## Results: volume per atom, band gap and formation energy of crystals that contain lanthanum

Below are the volume per atom, band gap and formation energy of 8 crystals that contain lanthanum. Every value was computed with PBE+D3 using SIESTA 5.4.2.

```
crystal	volume per atom (Å³)	band gap (eV)	formation energy (eV/atom)
LaGaO3 (R-3c)	12.09	3.335	-2.783
La2O3 (P-3m1)	16.40	3.863	-3.497
La2Be3P4 (P-6m2)	21.77	0.000	-0.591
La2AlGaO6 (C2/m)	11.54	3.859	-3.110
LaClO (P4/nmm)	19.52	4.038	-3.307
LaIO (P4/nmm)	26.33	3.196	-2.994
LaSbO4 (Pbcn)	15.67	2.687	-2.297
LaGaO3 (Imma)	12.09	3.162	-2.783
```

Broadly speaking, crystals whose band gap is larger mostly have a lower formation energy. Comparing LaGaO3 (R-3c) and LaIO shows an exception. The band gap is larger for LaGaO3 (R-3c) (3.335 eV) than for LaIO (3.196 eV). The formation energy, however, is higher for LaGaO3 (R-3c) (-2.783 eV/atom) than for LaIO (-2.994 eV/atom).